r2SCAN+D3(BJ) calculations in the unnamed code gave the density of states near the Fermi level, substitution energy, distance to the site's neighbours and change in volume per atom listed here for 13 point defects in crystals that contain titanium.

| crystal | crystal structure | defect | DOS within 0.4 eV of the Fermi level (states/eV per atom) | substitution energy (eV) | mean distance to neighbours (Å) | change in volume (%) |
|---|---|---|---|---|---|---|
| TiTaCN | R3m | V-doped, cell of 52 atoms | 0.3 | 1.479 | 2.1555 | -0.3 |
| Zr2Ti3N5 | R-3m | Sn-doped, cell of 40 atoms | 0.4 | 6.650 | 2.1683 | 1.7 |
| Hf2TiC3 | I4/mmm | B-doped, cell of 30 atoms | 0.2 | 1.472 | 2.3152 | 0.7 |
| TiTaMo2S8 | Pmm2 | P-doped, cell of 48 atoms | 0.4 | 1.517 | 2.3196 | 0.8 |
| TiPt3Se7S | Pm | P-doped, cell of 24 atoms | 0.2 | 0.616 | 2.3605 | -4.1 |
| TiNbB2 | Amm2 | Mg-doped, cell of 28 atoms | 0.4 | 2.728 | 2.4571 | 0.6 |
| TiSe2 | R-3m | Ta-doped, cell of 36 atoms | 0.3 | 1.029 | 2.5675 | 0.0 |
| ZrTiSe4 | P2/m | As-doped, cell of 24 atoms | 0.2 | 1.939 | 2.6033 | -1.5 |
| Ti2SiGe | Pmmm | Ga-doped, −1.2% biaxial strain in the (100) plane, cell of 32 atoms | 0.6 | 0.063 | 2.7576 | 0.2 |
| TiTe2 | CdI2 type | Ta-doped, cell of 27 atoms | 0.5 | 1.313 | 2.7831 | 0.3 |
| Ti2GaC | P6_3/mmc | Sn-doped, cell of 32 atoms | 0.3 | -0.197 | 2.9599 | 1.1 |
| Ti | P6/mmm | Sc-doped, cell of 36 atoms | 1.0 | 0.271 | 2.9858 | 0.9 |
| Zr3TiTe7Se | P3m1 | I-doped, cell of 36 atoms | 0.4 | -0.447 | 2.9963 | 0.7 |

- The distance to the site's neighbours mostly falls as the substitution energy rises: a higher substitution energy tends to come with a smaller distance to the site's neighbours.
- The trend fails for Mg-doped TiNbB2 against V-doped TiTaCN. With the higher substitution energy (2.728 eV against 1.479 eV), Mg-doped TiNbB2 has the larger distance to the site's neighbours (2.4571 Å against 2.1555 Å).
- As-doped ZrTiSe4 and B-doped Hf2TiC3 likewise run against the trend, since the substitution energy of As-doped ZrTiSe4 is higher, 1.939 eV compared with 1.472 eV, while its distance to the site's neighbours is larger, 2.6033 Å compared with 2.3152 Å.
- Of all entries, I-doped Zr3TiTe7Se has the largest distance to the site's neighbours, at 2.9963 Å, while V-doped TiTaCN has the smallest, at 2.1555 Å.

All defects are neutral. Energies refer to exchange of atoms with the pure elements.